## Results for crystals that contain copper: Poisson's ratio and transverse speed of sound

We calculated Poisson's ratio and transverse speed of sound for 11 crystals that contain copper with PET-OMat-S in UPET, and the results are collected in the table below.

```
crystal     structure  Poisson's ratio  transverse speed of sound (km/s)
Al2CuRu        P4/mmm             0.26                              3.58
Ti2AlCu          Pmmm             0.30                              3.24
Al5Cu4Ag         C2/m             0.28                              3.06
Co3Cu5Ru2       P-6m2             0.30                              2.84
HfCuN2       I4_1/amd             0.31                              2.82
Ti6NbCu4Mo       Pmmm             0.37                              2.35
CoCu2Ag          P2/m             0.34                              2.26
CuPd2Sn        P4/mmm             0.35                              2.09
AlCuAg           I4mm             0.38                              1.97
MnCu3Se2S2       Cmm2             0.29                              1.82
CuAuSn8          C222             0.39                              1.17
```

Of all the crystals listed, CuAuSn8 has the highest Poisson's ratio (0.39) and Al2CuRu the lowest (0.26). Sorting by Poisson's ratio mostly sorts by transverse speed of sound in reverse: crystals with a higher Poisson's ratio generally show a lower transverse speed of sound. The trend breaks for Ti6NbCu4Mo and MnCu3Se2S2. With 0.37 against 0.29, the Poisson's ratio of Ti6NbCu4Mo is higher, while its transverse speed of sound of 2.35 km/s is higher than the 1.82 km/s of MnCu3Se2S2.